Density and formation energy of crystals that contain silver

Below are 8 crystals that contain silver. For each one, the table shows the density and formation energy that come out of our PBEsol calculations in VASP.

```json
[
  {"crystal": "ScAlCuAgS4 (I-4)", "density (g/cm³)": 3.8, "formation energy (eV/atom)": -0.961},
  {"crystal": "KAgO (I4/mmm)", "density (g/cm³)": 4.2, "formation energy (eV/atom)": -0.822},
  {"crystal": "YAg3Br6 (Fm-3m)", "density (g/cm³)": 4.7, "formation energy (eV/atom)": -0.646},
  {"crystal": "ZnAgAuGeTe4 (I-4)", "density (g/cm³)": 6.7, "formation energy (eV/atom)": -0.106},
  {"crystal": "PrCdAg2 (Heusler)", "density (g/cm³)": 9.0, "formation energy (eV/atom)": -0.172},
  {"crystal": "AgSn2Pb2 (Ccc2)", "density (g/cm³)": 9.5, "formation energy (eV/atom)": 0.028},
  {"crystal": "In5Ag2Au3 (Pm)", "density (g/cm³)": 10.9, "formation energy (eV/atom)": -0.110},
  {"crystal": "AgAu5Pt6 (I4mm)", "density (g/cm³)": 19.7, "formation energy (eV/atom)": 0.010}
]
```

Of all these crystals, ScAlCuAgS4 shows the lowest formation energy at -0.961 eV/atom, while AgSn2Pb2 reaches 0.028 eV/atom, the highest formation energy here. When the density goes up, the formation energy mostly goes up with it. PrCdAg2 breaks this: its density is 9.0 g/cm³ against 6.7 g/cm³ for ZnAgAuGeTe4, so it has the higher density, yet its formation energy of -0.172 eV/atom is lower than the -0.106 eV/atom of ZnAgAuGeTe4. If we split the table, the 3 crystals that contain gold average -0.069 eV/atom in formation energy, while the rest average -0.515 eV/atom.